Calculations with LDA, carried out in CP2K, provide the net spin moments per atom of the 13 crystals that contain cobalt listed below. Prior to these calculations, all structures were relaxed with PBEsol. It should be kept in mind that the mean atomic mass follows from the composition and was not calculated.

```
crystal       structure  mean atomic mass (u)  net moment per atom (μB)
Ga2CoNi          P4/mmm                  64.3                      0.04
CoNiSi2            Pmm2                  43.4                      0.07
Co5Ni2Si2Ge2       P3m1                  55.8                      0.08
ZrCoNiSi2         I-4m2                  53.0                      0.09
LaCoSi           P4/nmm                  75.3                      0.09
CoNiB              Fmmm                  42.8                      0.23
MnCo3Si3Pb           R3                  65.4                      0.27
CoH2O2               Cm                  18.6                      0.60
MnFeCoNi           Pmm2                  57.1                      0.95
MnCoN              Pnma                  42.6                      1.02
CoNi               Imma                  58.8                      1.16
FeCo2Ge         Heusler                  61.6                      1.39
Fe5Co3            Im-3m                  57.0                      2.31
```

The net spin moment per atom ranges from 0.04 μB for Ga2CoNi to 2.31 μB for Fe5Co3. Comparing mean atomic mass with net spin moment per atom across the table does not reveal a consistent trend.

For CoNiSi2 and MnCoN, the mean atomic mass differs only slightly (43.4 u against 42.6 u), whereas the net spin moment per atom differs markedly (0.07 μB against 1.02 μB). The 3 crystals that contain iron have a mean net spin moment per atom of 1.55 μB, compared with 0.36 μB for the remaining crystals.